### Computed minimum direct gap and effective electron mass for a set of crystals that contain boron

For 20 crystals that contain boron, the minimum direct gap and effective electron mass were calculated with LAK in VASP. The results follow. The geometries come from an earlier relaxation with r2SCAN. Mean atomic mass is determined by the formula and was not calculated.

```
crystal      structure  mean atomic mass (u)  minimum direct gap (eV)  electron mass (mₑ)
NaMgBO3           C2/c                    18                      4.8               0.466
AlGaBN3           P3m1                    25                      4.2               0.418
NaCaBO3           C2/c                    20                      3.9               0.524
NaZnBO3           C2/c                    25                      3.9               0.452
AlAg2BS4           I-4                    48                      3.1               0.335
Al2InBN4            Cm                    29                      2.8               0.303
NaCdBO3           C2/c                    32                      2.8               0.438
Al3In2B3N8          Pm                    28                      2.7               0.348
Al2B3P2N3           Cm                    19                      2.2               0.485
AlIn2BN4           I-4                    40                      2.1               0.240
Sr2HgB2O6         R-3m                    45                      2.1               0.395
GaBP2              R3m                    36                      1.8               0.326
AlGa2BP4            Cm                    38                      1.7               0.427
AlBAs2      I2_12_12_1                    47                      1.6               0.379
Ga2InBN4          P3m1                    40                      1.5               0.225
B5Sb3As2          Imm2                    57                      1.2               0.308
ScGaBN3          P-3m1                    28                      1.1               0.926
Al2InBP4            Cm                    38                      1.0               0.377
Al2InBAs4           Cm                    60                      0.5               0.211
AlGa2BSb4           Cm                    83                      0.4               0.220
```

- ScGaBN3 shows the largest effective electron mass of the set, 0.926 mₑ, and Al2InBAs4 the smallest, 0.211 mₑ.
- The mean atomic mass and the effective electron mass broadly move in opposite directions across the table.
- The trend does not hold for Sr2HgB2O6 against Al2InBN4. Although Sr2HgB2O6 has a higher mean atomic mass, 45 u compared with 29 u, its effective electron mass of 0.395 mₑ is larger than the 0.303 mₑ of Al2InBN4.
- Another case concerns AlGa2BP4 and Al3In2B3N8. The mean atomic mass is higher for AlGa2BP4 (38 u versus 28 u), and yet the effective electron mass of AlGa2BP4 (0.427 mₑ) is larger than that of Al3In2B3N8 (0.348 mₑ).
- The series Al2InBN4 0.303 mₑ, Al2InBP4 0.377 mₑ, Al2InBAs4 0.211 mₑ shows no steady trend in effective electron mass down the group.
- Averaged over the 6 crystals that contain indium, the effective electron mass is 0.284 mₑ. The remaining crystals average 0.436 mₑ.